### Computed maximum gap near the Fermi level and maximum shift of a host atom of point defects in crystals that contain sulfur

Using PBE+D3(BJ) in the unnamed plane-wave code, we calculated the maximum gap near the Fermi level and maximum shift of a host atom of 7 point defects in crystals that contain sulfur, which the table below summarizes.

\begin{tabular}{lrrrr}
\hline
crystal & crystal structure & defect & max. gap near the Fermi level (eV) & max. shift of a host atom (Å) \\
\hline
WSeS & P6\_3mc & Se vacancy, cell of 23 atoms & 0.36 & 0.078 \\
Zr2Sn2Se5S3 & Cm & S-on-Se antisite (site 1 of 5), cell of 24 atoms & 0.40 & 0.031 \\
In4TeSeS2 & P3m1 & Te vacancy, −1.5\% biaxial strain in the (0001) plane, cell of 31 atoms & 0.53 & 0.361 \\
W4Se5S3 & Cm & S vacancy (site 3 of 3), cell of 23 atoms & 0.44 & 0.095 \\
Al2SeS & P-6m2 & S interstitial, cell of 73 atoms & 1.26 & 0.745 \\
Zr3Se4S2 & P-3m1 & Se-on-Zr antisite (next to 6 Se), cell of 36 atoms & 0.28 & 0.037 \\
ZrHf3Se3S5 & Cm & Se-on-S antisite (site 2 of 5), cell of 24 atoms & 0.33 & 0.027 \\
\hline
\end{tabular}

Of the crystals in the table, the S interstitial in Al2SeS has the largest maximum gap near the Fermi level (1.26 eV) and the Se-on-Zr antisite in Zr3Se4S2 the smallest maximum gap near the Fermi level (0.28 eV). The maximum gap near the Fermi level mostly increases together with the maximum shift of a host atom. Compared with the S-on-Se antisite in Zr2Sn2Se5S3, the Se vacancy in WSeS has a larger maximum shift of a host atom (0.078 Å against 0.031 Å) but a smaller maximum gap near the Fermi level (0.36 eV against 0.40 eV), contrary to the trend.